In this example we consider 9 films with (11-20) faces. For each of them the band gap and ionisation energy were calculated at the PBE level using SIESTA 5.4.2, and the results are collected in the following table.

| crystal | crystal structure | film | band gap (eV) | ionisation energy (eV) |
|---|---|---|---|---|
| Ga4InSb5(11-20) | R3m | 6.7 Å | 0.260 | 4.5 |
| Ga3In2As5(11-20) | R3m | 8.4 Å | 1.087 | 4.9 |
| GaIn3As4(11-20) | R3m | 6.5 Å | 0.557 | 4.9 |
| GaP(11-20) | wurtzite | 7.8 Å | 1.783 | 5.5 |
| GaInSe3(11-20) | R3c | 10.2 Å | 0.550 | 5.8 |
| Cd5SeS4(11-20) | R3m | 4.2 Å | 2.318 | 6.0 |
| Li2TaNbO6(11-20) | R-3 | 5.2 Å | 3.546 | 6.6 |
| BN(11-20) | wurtzite | 5.1 Å | 3.903 | 6.6 |
| LiNbO3(11-20) | R3c | 10.4 Å | 3.056 | 6.6 |

Among these crystals, the band gap is largest for BN(11-20) and smallest for Ga4InSb5(11-20), with values of 3.903 eV and 0.260 eV respectively. In most cases, a crystal whose ionisation energy is higher also has a band gap that is larger.

Not every crystal fits this picture. For GaInSe3(11-20) the ionisation energy is 5.8 eV, which is higher than the 4.9 eV of Ga3In2As5(11-20), but for Ga3In2As5(11-20) the band gap is 1.087 eV, and that of GaInSe3(11-20), 0.550 eV, is smaller. If we separate the 5 crystals that contain gallium from the rest, we find an average band gap of 0.847 eV for this group and 3.206 eV for the remaining crystals.